### Computed density, effective hole mass and band gap of selected crystals of space group Cm

Table contents: density, effective hole mass and band gap of 13 crystals of space group Cm, from rev-vdW-DF2 calculations performed with VASP 6.6.1.

| crystal | density (g/cm³) | hole mass (mₑ) | band gap (eV) |
|---|---|---|---|
| Sn3PbO4 | 7.159 | 1.11 | 1.36 |
| Al5In3Se8 | 4.303 | 0.31 | 1.12 |
| Sn8TeO7 | 5.328 | 0.87 | 1.00 |
| WMoSeS3 | 6.777 | 0.79 | 0.91 |
| WMo2Se6 | 7.634 | 0.94 | 0.86 |
| W3TeS5 | 7.977 | 0.83 | 0.81 |
| Mo4Se7S | 6.647 | 0.95 | 0.81 |
| GaB4As2N3 | 3.754 | 0.47 | 0.55 |
| Bi5SbS9 | 6.220 | 0.46 | 0.53 |
| Ga7InSe8 | 5.029 | 0.17 | 0.53 |
| HfSn2SeS5 | 5.138 | 0.61 | 0.44 |
| GaB3AsN3 | 3.745 | 0.39 | 0.31 |
| In4Se3S | 5.206 | 0.12 | 0.30 |

The density of W3TeS5, 7.977 g/cm³, is the maximum of the set. The minimum, 3.745 g/cm³, belongs to GaB3AsN3. In most cases the effective hole mass is larger where the density is higher. For In4Se3S and GaB4As2N3 the trend does not hold: In4Se3S has the higher density (5.206 g/cm³, 3.754 g/cm³ for GaB4As2N3), and its effective hole mass of 0.12 mₑ is smaller than the 0.47 mₑ of GaB4As2N3. A second exception is W3TeS5 against Mo4Se7S: the density of W3TeS5 is higher (7.977 g/cm³ against 6.647 g/cm³), yet its effective hole mass is smaller (0.83 mₑ against 0.95 mₑ).

Whether each of these crystals can be made is not addressed by calculations of this kind, and some exist only in computation.